This table holds calculated minimum direct gaps for 15 crystals that contain cadmium. The method was PBE, and the program was GPAW 26.7.0. Geometry relaxation was done separately, using r2SCAN. The mean atomic mass is not a calculated result. It follows from the formula.

```
crystal,mean atomic mass (u),minimum direct gap (eV)
MgZn4CdO6 (Cm),41.2,0.7
Zn4CdS5 (P3m1),53.4,1.5
Be3CdTe2S2 (Cmm2),57.3,1.3
Zn3Cd2HgS6 (P3m1),67.8,0.8
Cd2P3I (C2/c),74.1,1.5
TiCdCu2Se4 (I-42m),75.4,0.6
ZrCdCu2Se4 (I-42m),80.8,0.8
CaCd2As2 (P-3m1),82.9,0.3
CdHgS2 (Pca2_1),94.3,0.4
CdSe (zinc blende),95.7,0.6
CsCdBr3 (P6_3/mmc),97.0,2.9
Sc2CdTe4 (I-4),101.8,1.7
ZnCdTe2 (P-4m2),108.2,0.9
Cd5Te3Se2 (Cm),110.3,0.5
CdPbSe2 (P3m1),119.4,1.5
```

Plotted against the minimum direct gap, the mean atomic mass shows no clear pattern. The minimum direct gap spans from 0.3 eV for CaCd2As2 to 2.9 eV for CsCdBr3.